**Maximum zone-centre phonon frequency without LO shift, Young's modulus and lattice parameter a across crystals of space group P6_3/mmc that contain nitrogen**

Here are 6 crystals of space group P6_3/mmc that contain nitrogen with their maximum zone-centre phonon frequency without LO shift, Young's modulus and lattice parameter a. These values come from r2SCAN calculations run in the unnamed plane-wave code.

```
crystal  max. phonon at Γ, no LO shift (cm⁻¹)  Young's modulus (GPa)   a (Å)
TiMoN2                                  597.0                  525.6  2.8525
Zr2RuN                                  491.8                  229.0  3.2055
Hf2SN2                                  644.3                  206.1  3.5809
ScN                                     520.4                  196.8  3.7126
YN                                      438.5                  146.2  4.0183
SrCuN                                   286.8                  126.5  3.6738
```

As a rough rule, crystals with a higher Young's modulus here also tend to have a higher maximum zone-centre phonon frequency without LO shift, though not in every case. Compare TiMoN2 with Hf2SN2. Although TiMoN2 has the higher Young's modulus, 525.6 GPa against 206.1 GPa, its maximum zone-centre phonon frequency without LO shift of 597.0 cm⁻¹ is lower than that of Hf2SN2, 644.3 cm⁻¹. If you sort by maximum zone-centre phonon frequency without LO shift, Hf2SN2 comes out on top with 644.3 cm⁻¹ and SrCuN at the bottom with 286.8 cm⁻¹.